**Gap between filled and empty levels and distance to the site's neighbours in a set of point defects in crystals that contain oxygen**

What follows is a table of 10 point defects in crystals that contain oxygen with their gap between filled and empty levels and distance to the site's neighbours. None of the values is measured. All were calculated at the PBE level using VASP 6.6.1.

| crystal | crystal structure | defect | gap between filled and empty levels (eV) | mean distance to neighbours (Å) |
|---|---|---|---|---|
| Sr2TiSnO6 | I4/m | Ag-doped, cell of 40 atoms | 0.000 | 2.8878 |
| SiO2 | C2/c | Ga-doped, cell of 36 atoms | 0.000 | 1.8261 |
| NaLi7O4 | P-43m | Co-doped, cell of 48 atoms | 0.000 | 2.2395 |
| ZrHfO4 | P-4m2 | 6.25% F | 0.000 | 2.1965 |
| MgZn2CdO4 | P3m1 | N-doped, cell of 32 atoms | 0.000 | 1.9883 |
| Li2CuO2 | Immm | 10% F | 0.033 | 2.0600 |
| YFe3B4O12 | R32 | Co-doped, cell of 40 atoms | 0.356 | 1.9431 |
| LiBiO3 | R-3c | 8.33% N | 0.365 | 2.1564 |
| LuBO3 | R-3c | Ge-doped, cell of 30 atoms | 0.468 | 1.8054 |
| Hf3GeO8 | P-43m | 16.7% Zr | 3.992 | 2.2332 |

Compare ZrHfO4 with 6.25% F with Hf3GeO8 with 16.7% Zr. The distance to the site's neighbours is almost equal (2.1965 Å against 2.2332 Å), while the gap between filled and empty levels is 0.000 eV for the one and 3.992 eV for the other. We see no systematic link between the distance to the site's neighbours and the gap between filled and empty levels among these crystals.